# Crystals that contain zirconium and their effective hole mass, formation energy, density and mean nearest-neighbour distance

Here we have 12 crystals that contain zirconium, and for each one the table lists the effective hole mass, formation energy, density and mean nearest-neighbour distance, which we calculated with PBE in CP2K.

\begin{tabular}{lrrrr}
\hline
crystal & hole mass (mₑ) & formation energy (eV/atom) & density (g/cm³) & mean nearest-neighbour distance (Å) \\
\hline
Sr2ZrSnO6 (P4/mmm) & 1.36 & -2.6582 & 5.5 & 2.247 \\
ZrHfPb2O6 (R3m) & 0.76 & -2.5548 & 8.7 & 2.135 \\
Ba2ZrTiO6 (Fm-3m) & 1.17 & -3.1834 & 6.0 & 2.206 \\
ZrHfS4 (I4\_1/a) & 0.49 & -1.3907 & 5.3 & 2.490 \\
Sr2ZrTiO6 (P4/mmm) & 1.30 & -3.1853 & 5.0 & 2.162 \\
PbZrO3 (P4mm) & 0.57 & -2.4805 & 7.6 & 2.159 \\
ZrTiO4 (I-4m2) & 2.94 & -3.1945 & 4.3 & 1.998 \\
KLaZr2O6 (Amm2) & 1.42 & -3.1840 & 5.2 & 2.199 \\
ZrHfSiN4 (I2\_12\_12\_1) & 1.03 & -1.4446 & 6.7 & 1.844 \\
SrZrAl2O6 (P4/mmm) & 0.79 & -2.9245 & 5.3 & 1.999 \\
ZrCoAs (half-Heusler) & 1.23 & -0.8338 & 7.4 & 2.535 \\
SrZr3Pb2O9 (Amm2) & 1.79 & -2.7377 & 6.8 & 2.137 \\
\hline
\end{tabular}

So density and formation energy tend to rise together, and a higher density generally means a higher formation energy. Not every crystal fits, though. SrZr3Pb2O9 has a density of 6.8 g/cm³ against 5.3 g/cm³ for ZrHfS4, but its formation energy, at −2.7377 eV/atom, is lower than the −1.3907 eV/atom of ZrHfS4. The 9 crystals that contain oxygen have a mean formation energy of −2.9003 eV/atom, and the rest have one of −1.2230 eV/atom. For formation energy, the two ends are ZrCoAs at −0.8338 eV/atom and ZrTiO4 at −3.1945 eV/atom. If you look at ZrHfS4 and KLaZr2O6, the density is close, 5.3 g/cm³ versus 5.2 g/cm³, but the formation energy is −1.3907 eV/atom versus −3.1840 eV/atom, which is a clear difference.

Calculations of this kind do not show whether all of these crystals can be made, and some of them exist only on paper.